The table lists the band gaps of 13 crystals that contain oxygen, calculated with PBEsol+SOC in FLEUR. The crystal structures were relaxed beforehand with PBEsol, a different method from the one used for these values. The mean atomic mass is not a result of the calculations. It follows directly from the formula.

| crystal | structure | mean atomic mass (u) | band gap (eV) |
|---|---|---|---|
| Na2O | antifluorite | 21 | 1.96 |
| MgZnO2 | P4/mmm | 30 | 1.57 |
| CuO | rock salt | 40 | 0.00 |
| ZrO2 | P4_2/nmc | 41 | 3.98 |
| Na2TaNbO6 | P4/m | 42 | 1.86 |
| LiInO | P4/mmm | 46 | 0.00 |
| NaTaO3 | P4/mbm | 50 | 2.14 |
| NaInO | P4/mmm | 51 | 0.00 |
| CeO2 | fluorite | 57 | 1.91 |
| CdO | rock salt | 64 | 0.00 |
| HfO2 | P4_2/nmc | 70 | 4.53 |
| InAgO | P4/mmm | 80 | 0.00 |
| InAuO | P4/mmm | 109 | 0.00 |

The band gap and the mean atomic mass show no clear relation in this table. For the 4 crystals that contain indium, the band gap averages 0.00 eV. The other crystals average 1.99 eV.